For this entry we calculated the maximum atomic spin moments of 7 crystals of two elements, using r2SCAN as implemented in VASP. The crystal structures were relaxed beforehand with PBEsol, not with the method used for these values. No calculation is needed for the mean atomic mass: it follows from the chemical formula.

| crystal | max. spin moment of an atom (μB) | mean atomic mass (u) |
|---|---|---|
| Co4N (Pm-3m) | 2.08 | 49.9 |
| ScFe2 (P6_3/mmc) | 2.20 | 52.2 |
| Fe7Co (Im-3m) | 2.65 | 56.2 |
| Mn3Ga (P6_3/mmc) | 2.12 | 58.6 |
| MnTe (I-4m2) | 4.28 | 91.3 |
| MnTe (Cmc2_1) | 4.26 | 91.3 |
| MnSb4 (C2/m) | 3.13 | 108.4 |

The mean atomic mass and the maximum atomic spin moment mostly rise together here, with a few crystals out of step. An exception to watch for is MnSb4. Its mean atomic mass of 108.4 u is above the 91.3 u of MnTe (I-4m2), and still its maximum atomic spin moment (3.13 μB) is smaller than that of MnTe (I-4m2) (4.28 μB). The mean maximum atomic spin moment is 3.45 μB among the 4 crystals that contain manganese and 2.31 μB among the rest.